I calculated the effective hole mass and band gap of 11 crystals of four elements with RPBE in SIESTA. The results are in the table. Before these calculations, the structures were relaxed with LDA, a different method.

| crystal | hole mass (mₑ) | band gap (eV) |
|---|---|---|
| BaCaHf2O6 (Pm) | 1.70 | 3.55 |
| NaAg2AsS4 (I-42m) | 0.69 | 1.14 |
| Sc3AlInN5 (I4mm) | 0.35 | 0.34 |
| SnPbBi2O6 (R3) | 1.30 | 2.17 |
| ScGaIn2O6 (R3) | 2.03 | 2.79 |
| YSc2AlN4 (I-4m2) | 0.33 | 0.39 |
| Al2Ga2InAs5 (Imm2) | 0.18 | 1.18 |
| NaAg2PS4 (I-42m) | 0.65 | 2.07 |
| BaCaZr2O6 (Pm) | 1.68 | 3.11 |
| Ca2TaAlO6 (I4/m) | 1.91 | 4.14 |
| Rb4CaCd3Cl12 (Im-3m) | 0.79 | 3.19 |

The effective hole mass ranges from 0.18 mₑ for Al2Ga2InAs5 to 2.03 mₑ for ScGaIn2O6. There is a tendency for the effective hole mass to be larger in crystals whose band gap is larger. Not every pair follows the tendency. BaCaHf2O6 has a larger band gap than ScGaIn2O6 (3.55 eV against 2.79 eV), yet its effective hole mass of 1.70 mₑ is smaller than the 2.03 mₑ of ScGaIn2O6. Of the crystals, 5 contain oxygen. Their mean effective hole mass is 1.72 mₑ, that of the others 0.50 mₑ.